# The density, volume per atom, minimum direct gap and minimum optical phonon frequency of crystals of space group P-43m

The table below lists the density, volume per atom, minimum direct gap and minimum optical phonon frequency of 10 crystals of space group P-43m. I calculated all values with PBE in Quantum ESPRESSO.

| crystal | density (g/cm³) | volume per atom (Å³) | minimum direct gap (eV) | min. optical phonon at Γ (cm⁻¹) |
|---|---|---|---|---|
| Li4SO | 1.21 | 17.3 | 2.99 | 63.1 |
| Al3InN4 | 4.41 | 11.8 | 2.38 | 192.1 |
| Si7Ge | 2.69 | 20.8 | 0.42 | 118.5 |
| ZnCd3Se4 | 5.31 | 28.1 | 0.58 | 42.4 |
| Au4SO | 10.87 | 21.3 | 0.89 | 37.8 |
| SnC7 | 5.17 | 8.1 | 1.46 | 304.9 |
| Si3Ge5 | 4.16 | 22.3 | 0.55 | 87.0 |
| Mg3ZnO4 | 3.43 | 12.2 | 2.67 | 178.0 |
| InB3N4 | 5.18 | 8.1 | 3.42 | 268.2 |
| SrLi3InTe4 | 3.92 | 34.5 | 0.91 | 44.2 |

The highest minimum optical phonon frequency in the table belongs to SnC7, at 304.9 cm⁻¹, and the lowest to Au4SO, at 37.8 cm⁻¹. Crystals with a higher minimum optical phonon frequency mostly turn out to have a smaller volume per atom. The tendency does not hold for SrLi3InTe4 compared with Au4SO. Although the minimum optical phonon frequency of SrLi3InTe4 is higher (44.2 cm⁻¹ against 37.8 cm⁻¹), its volume per atom, 34.5 Å³, is larger than the 21.3 Å³ of Au4SO.